Formation energy, volume per atom and band gap of crystals of space group I4/mmm that contain cadmium

The table lists the formation energy, volume per atom and band gap of 8 crystals of space group I4/mmm that contain cadmium, calculated with LDA in CP2K. Unlike the other columns, the mean atomic mass comes from the formula alone, not from the calculations.

```
crystal     formation energy (eV/atom)  volume per atom (Å³)  mean atomic mass (u)  band gap (eV)
LaCd4                          -0.2729                24.214                117.71          0.000
Cd3SeS2                        -0.5367                20.320                 80.05          0.000
Cd4PbS5                        -0.5785                20.499                 81.71          0.000
Zn2Cd3O5                       -1.2502                11.566                 54.80          0.000
Cd3Br4F2                       -1.3210                28.939                 77.20          1.605
ZnCd2Br4F2                     -1.3241                28.565                 71.98          1.608
Zn2CdBr4F2                     -1.4133                23.442                 66.75          1.471
Cd2SiO4                        -1.8034                10.248                 45.27          0.457
```

In most cases, a crystal with a higher formation energy shows a smaller band gap. Compare Cd3Br4F2 with Cd2SiO4: the formation energy is -1.3210 eV/atom for Cd3Br4F2 and -1.8034 eV/atom for Cd2SiO4, while the band gap is 1.605 eV and 0.457 eV. So the crystal with the higher formation energy here has the larger band gap.